## Crystals of three elements: bulk modulus and electronic permittivity

Calculated values of bulk modulus and electronic permittivity for 7 crystals of three elements follow. All runs used PBEsol in the unnamed code.

```
crystal   structure  bulk modulus (GPa)  electronic relative permittivity
BPO4            I-4                  57                             2.647
Cs4Br3Cl      Im-3m                  16                             3.134
NaInS2       Pna2_1                  32                             4.545
Lu2SO2         Ima2                 125                             5.445
Lu4S5O           C2                  86                             6.575
Al5As4P        Imm2                  75                             9.263
SiSn5C6        P31m                 148                             9.310
```

SiSn5C6 has the highest bulk modulus in the table (148 GPa), and Cs4Br3Cl has the lowest (16 GPa). Crystals with a higher electronic permittivity mostly have a higher bulk modulus. Al5As4P runs against this: its electronic permittivity is higher than that of Lu2SO2 (9.263 against 5.445), but its bulk modulus is lower (75 GPa against 125 GPa).